Surface energy, electron affinity and band gap for a set of films with (010) faces

For 12 films with (010) faces I computed the surface energy, electron affinity and band gap with r2SCAN in GPAW 26.7.0, and the results are collected in the table below.

```
crystal        crystal structure    film  surface energy (J/m²)  electron affinity (eV)  band gap (eV)
Si2N2O(010)               Cmc2_1   8.3 Å                  2.251                     3.1          3.612
Al2InSb3(010)               Imm2  20.0 Å                  0.637                     4.1          0.852
Na3BiO4(010)                P2/c  13.4 Å                  0.696                     3.4          1.537
CdSb(010)                   Pbca   4.1 Å                  0.337                     3.5          1.138
ScInN2(010)               Pmc2_1  18.3 Å                  1.430                     3.9          1.486
LiInSe2(010)              Pna2_1  12.6 Å                  0.428                     4.0          2.288
HfTiO4(010)             P2_12_12   5.1 Å                  1.297                     3.6          3.380
HfO2(010)                 Pca2_1  10.0 Å                  2.158                     3.3          4.095
PbTe(010)              NiAs type  15.5 Å                  0.286                     4.2          0.671
Sr3P4(010)                  Fdd2   8.6 Å                  0.600                     2.0          1.254
ZrGeO4(010)                 Cmmm  13.4 Å                  1.192                     5.9          1.753
Zn2SnO4(010)                Pbam  14.6 Å                  0.614                     4.4          1.962
```

The band gap is largest for HfO2(010), at 4.095 eV, and smallest for PbTe(010), at 0.671 eV. Crystals with a larger band gap tend to have a higher surface energy as well, though the trend is not strict. This does not hold for LiInSe2(010) and ScInN2(010): the band gap of LiInSe2(010) is larger (2.288 eV compared with 1.486 eV), but its surface energy is lower, 0.428 J/m² against 1.430 J/m². Averaged over the 6 entries that contain oxygen, the band gap is 2.723 eV, while the remaining crystals average 1.281 eV.